Numerical experiment: mean nearest-neighbour distance and band gap of crystals of space group Cm that contain phosphorus

The following table gives the mean nearest-neighbour distance and band gap of 13 crystals of space group Cm that contain phosphorus. The values are results of r2SCAN calculations carried out in the unnamed plane-wave code. Unlike the other quantities, the mean atomic mass requires no calculation beyond the formula. These results do not indicate which of the crystals can be prepared. Some of them have so far existed only on paper.

```
crystal       mean atomic mass (u)  mean nearest-neighbour distance (Å)  band gap (eV)
Al4In2Sb4AsP                 77.54                                 2.61           0.17
MgVPO6                       22.47                                 1.65           2.52
Nb2As3P                      73.59                                 2.59           0.00
Ga4Bi2AsP                   100.34                                 2.49           0.00
Ga4SbP3                      61.70                                 2.39           0.68
In8PN7                       65.47                                 2.18           0.00
B2PN                         16.65                                 1.70           1.42
Sc2AlBP4                     31.45                                 2.23           0.32
AlB5As2P4                    29.56                                 2.02           0.99
Al4SbP3                      40.33                                 2.40           1.02
AlGa2In3P6                   58.06                                 2.41           1.52
AlGa3Sb2P2                   67.70                                 2.45           0.42
Ga2In2Sb2AsP                 89.81                                 2.55           0.00
```

For the 5 crystals that contain arsenic, the mean band gap comes to 0.23 eV. The remaining crystals average 0.99 eV. Sorting the table by mean atomic mass shows the band gap decreasing for the most part. A departure from this is found for AlGa2In3P6 and AlB5As2P4. Although the mean atomic mass of AlGa2In3P6 is higher (58.06 u versus 29.56 u), its band gap is larger (1.52 eV versus 0.99 eV).